### Maximum gap near the Fermi level and maximum atomic spin moment of point defects in crystals that contain rubidium

Below, the table shows the maximum gap near the Fermi level and maximum atomic spin moment of 13 point defects in crystals that contain rubidium, as we calculate them with HSE06@PBE in GPAW 26.7.0. The calculations use crystal structures that we relax beforehand with PBEsol.

| crystal | crystal structure | defect | max. gap near the Fermi level (eV) | max. spin moment of an atom (μB) |
|---|---|---|---|---|
| RbKMg2F6 | P4/mmm | F vacancy (site 1 of 3), cell of 29 atoms | 6.40 | 0.04 |
| RbSbF6 | R-3 | F vacancy, cell of 23 atoms | 3.46 | 0.25 |
| RbSn2P3O12 | R-3 | Bi-doped, cell of 36 atoms | 3.16 | 0.16 |
| Rb3InS3 | C2/m | In vacancy, cell of 27 atoms | 2.17 | 0.21 |
| RbTaO3 | C2/m | 8.33% N | 2.36 | 0.25 |
| RbPb2I5 | I4/mcm | 10% Se | 1.78 | 0.32 |
| RbKAl2F8 | Cmmm | F interstitial, cell of 25 atoms | 5.84 | 0.45 |
| RbMgHBr2 | Pmmm | Br vacancy, cell of 29 atoms | 3.32 | 0.03 |
| RbBF4 | Cmcm | F vacancy (site 2 of 2), cell of 35 atoms | 6.21 | 0.13 |
| CsRbSiAs2 | Ima2 | Sn-doped, cell of 30 atoms | 0.79 | 0.16 |
| RbH | rock salt | H vacancy, cell of 31 atoms | 2.61 | 0.01 |
| RbF | rock salt | H interstitial, cell of 33 atoms | 5.00 | 0.26 |
| Rb2ICl | P4/mmm | Te-doped, cell of 32 atoms | 2.62 | 0.30 |

The F vacancy in RbKMg2F6 has the largest maximum gap near the Fermi level in the table (6.40 eV), and Sn-doped CsRbSiAs2 has the smallest maximum gap near the Fermi level (0.79 eV). In this table, the maximum gap near the Fermi level and the maximum atomic spin moment show no clear relation. For the maximum gap near the Fermi level, we find a mean of 5.38 eV among the 5 crystals that contain fluorine and a mean of 2.35 eV among the others. The H vacancy in RbH and Te-doped Rb2ICl have nearly the same maximum gap near the Fermi level (2.61 eV and 2.62 eV), but their maximum atomic spin moments differ clearly (0.01 μB and 0.30 μB).